Take 10 crystals of two elements. Their formation energy and volume per atom were worked out with r2SCAN in the unnamed code, and that is what the table shows. Keep in mind that the mean atomic mass is fixed by the formula and isn't calculated.

```
crystal    structure  mean atomic mass (u)  formation energy (eV/atom)  volume per atom (Å³)
Ge5C7             Cm                    37                      0.7890                  12.3
Cr3P           I-42m                    47                     −0.1412                  11.2
Al5W             R32                    53                     −0.1695                  15.1
CoCu            Amm2                    61                      0.1460                  11.2
Ti3Ag5          Amm2                    85                      0.0975                  17.1
InAg5            R32                   109                     −0.0423                  17.9
Sn3Sb           Pmmm                   119                      0.0954                  28.7
Zr2Ir         I4/mcm                   125                     −0.7393                  20.4
OsGe           P2_13                   131                      0.1224                  14.7
NaBi2    cubic Laves                   147                     −0.1355                  34.4
```

The volume per atom and the mean atomic mass go the same way on the whole, in that the larger the one, the higher the other, as a rule rather than without fail. Compare InAg5 with OsGe. The volume per atom is larger for InAg5 (17.9 Å³ against 14.7 Å³), but the mean atomic mass of InAg5 is lower (109 u against 131 u).